This table holds calculated values for 13 crystals that contain cadmium. It gives their maximum zone-centre phonon frequency without LO shift, minimum optical phonon frequency, minimum direct gap and volume per atom. LDA in the unnamed plane-wave code was used.

| crystal | structure | max. phonon at Γ, no LO shift (cm⁻¹) | min. optical phonon at Γ (cm⁻¹) | minimum direct gap (eV) | volume per atom (Å³) |
|---|---|---|---|---|---|
| CdCN2 | R-3m | 2055.27 | 202.2 | 2.445 | 12.509 |
| HfCd2SnO6 | C2/m | 763.77 | 27.2 | 1.990 | 12.021 |
| CdTiO3 | R-3 | 693.01 | 117.0 | 3.168 | 11.323 |
| Mg2ZnCdO4 | P3m1 | 637.93 | 54.0 | 0.992 | 12.369 |
| ScInCdO4 | R3m | 595.81 | 56.9 | 1.335 | 13.200 |
| CdBiClO2 | Cmcm | 577.40 | -38.9 | 1.560 | 16.890 |
| Zn3CdO4 | C2/m | 519.02 | 108.4 | 0.511 | 10.129 |
| MgCdS2 | P3m1 | 339.82 | 60.7 | 1.871 | 22.866 |
| Cd2HgSeS2 | Cm | 295.05 | 32.4 | 0.179 | 25.110 |
| Zn5CdTe6 | C222 | 205.35 | 21.3 | 0.432 | 25.070 |
| ZnCd2Te2Se | Imm2 | 189.86 | 34.5 | 0.507 | 28.833 |
| ZnCdTe2 | R3m | 181.95 | 34.2 | 0.703 | 29.850 |
| ZnCd3Te4 | P-43m | 173.55 | 35.7 | 0.738 | 31.315 |

Crystals with a larger volume per atom mostly have a lower maximum zone-centre phonon frequency without LO shift. Compare CdCN2 and Zn3CdO4. CdCN2 has a larger volume per atom, 12.509 Å³ against 10.129 Å³. Yet its maximum zone-centre phonon frequency without LO shift is higher, 2055.27 cm⁻¹ against 519.02 cm⁻¹. CdCN2 and Mg2ZnCdO4 have nearly the same volume per atom, 12.509 Å³ and 12.369 Å³. Their maximum zone-centre phonon frequency without LO shift differs clearly: 2055.27 cm⁻¹ against 637.93 cm⁻¹.

If a phonon frequency in the table is negative, read it as imaginary. This means the structure is not stable in this form.